For 8 crystals that contain silver, we calculated the shear modulus, elastic constant C12 and formation energy with rev-vdW-DF2, using CP2K 2026.2. The results are given below.

\begin{tabular}{lrrrr}
\hline
crystal & structure & shear modulus (GPa) & C12 (GPa) & formation energy (eV/atom) \\
\hline
ScAg & CsCl type & 30 & 75 & -0.29 \\
Li2InAg & F-43m & 19 & 41 & -0.28 \\
Li2AlAg & F-43m & 28 & 42 & -0.26 \\
Mg2ZnAg & Heusler & 23 & 52 & -0.14 \\
Ag2PbSbI & P3m1 & 6 & 29 & -0.13 \\
Ag2PbBiI & P3m1 & 6 & 28 & -0.05 \\
Ag3Au & P4/mmm & 31 & 72 & -0.03 \\
Ag3Pt & Cu3Au type & 38 & 117 & 0.02 \\
\hline
\end{tabular}

A higher shear modulus is, in most cases, accompanied by a higher elastic constant C12. Li2AlAg departs from this trend. Its shear modulus is higher than that of Mg2ZnAg (28 GPa against 23 GPa), yet its elastic constant C12 is lower (42 GPa against 52 GPa).